## Minimum direct gap and electron affinity for films that contain tellurium

The table below lists the minimum direct gap and electron affinity of 7 films that contain tellurium, calculated with vdW-DF-cx in SIESTA. The geometries used here come from an earlier relaxation with PBE.

| crystal | crystal structure | film | minimum direct gap (eV) | electron affinity (eV) |
|---|---|---|---|---|
| Li2Te(111) | antifluorite | 11.3 Å | 3.32 | 1.248 |
| RbKLa2Te4(010) | C2/m | 7.1 Å | 1.14 | 2.737 |
| MgZn2Te3(11-20) | P3m1 | 8.9 Å | 2.18 | 3.253 |
| MgTe(10-10) | P6_3mc | 8.0 Å | 2.21 | 3.476 |
| Pb5Te4Se(100) | C2/m | 19.8 Å | 0.85 | 3.973 |
| ZnBe3Te2S2(11-20) | R3m | 5.8 Å | 1.44 | 4.228 |
| HfGeTe4(110) | Cmc2_1 | 7.7 Å | 0.47 | 4.305 |

As a rule, though not without exceptions, a larger electron affinity goes together with a smaller minimum direct gap in this table. Compare MgTe(10-10) with RbKLa2Te4(010). The electron affinity is 3.476 eV for MgTe(10-10) and 2.737 eV for RbKLa2Te4(010), so it is larger for MgTe(10-10), yet the minimum direct gap of MgTe(10-10), 2.21 eV, is larger than the 1.14 eV of RbKLa2Te4(010).